For 11 crystals of the NiAs type, the table gives the net spin moments per atom as calculated with PBE in CP2K 2026.2. Mean atomic masses are taken from the formulas, not from the calculations.

```
crystal  net moment per atom (μB)  mean atomic mass (u)
MnBi                        1.863                   132
FeTe                        1.103                    92
CrTe                        1.981                    90
CrSb                        1.489                    87
FePd                        1.643                    81
FeSe                        1.271                    67
MnAs                        1.625                    65
FeGe                        0.870                    64
CrAs                        1.340                    63
MnS                         0.000                    43
FeSi                        0.503                    42
```

A larger net spin moment per atom mostly goes with a higher mean atomic mass. MnAs runs against this tendency: its net spin moment per atom is larger than that of FeTe (1.625 μB vs. 1.103 μB), but its mean atomic mass is lower (65 u vs. 92 u). The net spin moment per atom ranges from 0.000 μB for MnS to 1.981 μB for CrTe.